For 17 point defects in crystals that contain selenium, the following table gives the change in volume per atom and distance to the site's neighbours. All values were calculated with MACE-MPA-0, using MACE 0.3.16.

```
crystal      crystal structure                                            defect  change in volume (%)  mean distance to neighbours (Å)
Cd3SeS2                 Cmc2_1                                          16.7% Al                  −3.9                            2.374
Zn2TeSe                  P-4m2                        As-doped, cell of 32 atoms                  −1.3                            2.426
ZnSe                  wurtzite  16.7% Al, +2% biaxial strain in the (0001) plane                  −1.0                            2.452
Ga2TeSe2                I4_1md                        As-doped, cell of 30 atoms                   1.0                            2.456
Bi2SeO2                 I4/mmm                                          3.85% Ru                  −0.2                            2.501
ZrSnSe2S2                   Cc                        Al-doped, cell of 24 atoms                  −2.4                            2.553
Zn2CdSe3                  P3m1                        Cl-doped, cell of 24 atoms                   0.4                            2.668
PdSe2                     Pa-3                                          12.5% Cl                  −0.2                            2.683
MgZnSe2                   P3m1                        Sb-doped, cell of 32 atoms                   2.1                            2.699
AlAgSe2                  I-42d                        Sn-doped, cell of 32 atoms                   2.2                            2.716
HgPt2Se3                 P-3m1                                          8.33% Au                  −0.3                            2.741
Ti5Se4                    I4/m                        Zr-doped, cell of 27 atoms                   1.7                            2.767
Mg2Cd2Te3Se                 C2                                          8.33% Sb                   0.5                            2.771
Ti3Se4                  P6_3/m                         I-doped, cell of 28 atoms                   0.9                            2.838
InAgSe2                   R-3m                        Hg-doped, cell of 28 atoms                   0.1                            2.918
Tl3AsSe3                   R3m                         I-doped, cell of 28 atoms                   1.3                            3.113
Pb3SeS2                 I4/mmm                         I-doped, cell of 30 atoms                   2.3                            3.305
```

The largest distance to the site's neighbours in the table belongs to I-doped Pb3SeS2, at 3.305 Å, and the smallest to Cd3SeS2 with 16.7% Al, at 2.374 Å. There is a tendency for distance to the site's neighbours and change in volume per atom to go together: a larger distance to the site's neighbours generally comes with a larger change in volume per atom. Compare HgPt2Se3 with 8.33% Au with As-doped Ga2TeSe2. The distance to the site's neighbours of HgPt2Se3 with 8.33% Au is 2.741 Å, that of As-doped Ga2TeSe2 2.456 Å, and yet the change in volume per atom of HgPt2Se3 with 8.33% Au (−0.3 %) is smaller than that of As-doped Ga2TeSe2 (1.0 %). A similar departure is seen with Hg-doped InAgSe2 and Sb-doped MgZnSe2. The distance to the site's neighbours of Hg-doped InAgSe2 is larger than that of Sb-doped MgZnSe2, 2.918 Å against 2.699 Å, but its change in volume per atom, 0.1 %, is smaller than that of Sb-doped MgZnSe2, which is 2.1 %. Although Sn-doped AlAgSe2 and HgPt2Se3 with 8.33% Au are almost alike in distance to the site's neighbours (2.716 Å against 2.741 Å), they are clearly apart in change in volume per atom, with 2.2 % and −0.3 %.